We calculated the band gap, mean nearest-neighbour distance and formation energy of 12 crystals that contain zinc with PBE+D3 in VASP 6.6.1 and give the results in the table.

```
crystal     structure  band gap (eV)  mean nearest-neighbour distance (Å)  formation energy (eV/atom)
ZnCu             P4mm           0.00                                2.512                       −0.05
Ca4Li2ZnCd       R-3m           0.00                                3.233                       −0.19
ZnSe        rock salt           0.00                                2.657                       −0.44
Zn2PCl           P3m1           0.00                                2.342                       −0.46
Cu2ZnSnS4         I-4           0.17                                2.319                       −0.54
Zn2SeS           P3m1           1.52                                2.363                       −0.78
Zn2SeS            R3m           1.48                                2.362                       −0.78
Zn2SeS          P-4m2           1.62                                2.372                       −0.78
Sr2ZnP2          Ibam           0.75                                2.716                       −0.97
MgZn2CdO4        Amm2           0.76                                2.007                       −1.62
MgZn2O3        P6_3mc           1.35                                1.988                       −1.88
MgZnO2           Cmmm           2.03                                1.961                       −2.07
```

Crystals with a higher formation energy mostly have a smaller band gap, though not in every case. One case against the tendency: Zn2SeS (P3m1) has a formation energy of −0.78 eV/atom and MgZn2CdO4 one of −1.62 eV/atom, but the band gap of Zn2SeS (P3m1) (1.52 eV) is larger than that of MgZn2CdO4 (0.76 eV).